Computed values: band gap, effective hole mass, electronic permittivity and density of crystals of space group P4mm that contain oxygen

Each row is one of 7 crystals of space group P4mm that contain oxygen. The band gap, effective hole mass, electronic permittivity and density come from calculations with PBE. The program was VASP.

| crystal | band gap (eV) | hole mass (mₑ) | electronic relative permittivity | density (g/cm³) |
|---|---|---|---|---|
| ZrTiGe2O6 | 1.687 | 0.7 | 5.72 | 4.56 |
| TiPbSO2 | 1.090 | 0.5 | 8.52 | 6.18 |
| ZrHfPb2O6 | 2.242 | 0.6 | 6.00 | 8.79 |
| SrTi2SnO6 | 1.188 | 0.7 | 5.84 | 4.93 |
| PbTiO3 | 1.923 | 0.6 | 6.15 | 7.16 |
| Mg2ZnCdO4 | 0.442 | 0.7 | 4.65 | 5.46 |
| Ti2SnPbO6 | 1.108 | 0.6 | 6.22 | 6.11 |

- The electronic permittivity ranges from 4.65 for Mg2ZnCdO4 to 8.52 for TiPbSO2.
- Here effective hole mass and electronic permittivity mostly move in opposite directions. A larger effective hole mass usually comes with a lower electronic permittivity.
- Split the table in two. The 4 crystals that contain lead have a mean electronic permittivity of 6.72. The others have a mean of 5.40.